## Calculated ionisation energy, electron affinity and band gap for films with (110) faces

This update covers 17 films with (110) faces, with the ionisation energy, electron affinity and band gap of each calculated with HSE06 in VASP. For the geometry, we relied on structures relaxed earlier with r2SCAN.

```
crystal,crystal structure,film,ionisation energy (eV),electron affinity (eV),band gap (eV)
NbN(110),I4_1md,7.1 Å,2.965,2.42,0.544
Ca2AuBi(110),Heusler,5.3 Å,3.344,2.85,0.498
ScNiSb(110),half-Heusler,10.7 Å,3.966,3.65,0.313
YScInN3(110),I4mm,4.7 Å,4.122,2.57,1.549
TiRhAs(110),half-Heusler,4.1 Å,4.434,3.48,0.954
SnPbTe2(110),P4/mmm,12.7 Å,4.499,3.39,1.104
In2SbAs(110),I-42d,11.2 Å,5.044,3.86,1.183
GaN(110),rock salt,7.5 Å,5.053,4.81,0.246
CdGeAs2(110),I-42d,8.6 Å,5.389,4.15,1.240
AlN(110),rock salt,21.5 Å,5.444,2.95,2.491
MgZnO2(110),P4/mmm,17.0 Å,5.490,2.51,2.978
HgCdTe2(110),Pmc2_1,8.0 Å,5.575,3.89,1.685
InCuSe2(110),I-42d,6.1 Å,5.834,4.24,1.596
AlP(110),zinc blende,13.5 Å,6.181,4.38,1.800
TiO2(110),rutile,9.8 Å,8.335,5.51,2.821
V2Zn2O7(110),C2/m,15.1 Å,8.522,4.86,3.662
ScAsO4(110),I4_1/amd,9.5 Å,9.060,3.74,5.320
```

The electron affinity ranges from 2.42 eV for NbN(110) up to 5.51 eV for TiO2(110). As a rough rule here, the larger the electron affinity, the higher the ionisation energy. Compare ScNiSb(110) with MgZnO2(110). The electron affinity is larger for ScNiSb(110) (3.65 eV against 2.51 eV), but the ionisation energy of ScNiSb(110) is lower (3.966 eV against 5.490 eV). With an electron affinity of 4.81 eV for GaN(110) and 4.86 eV for V2Zn2O7(110), the two are close, yet the ionisation energy is 5.053 eV for GaN(110) and 8.522 eV for V2Zn2O7(110).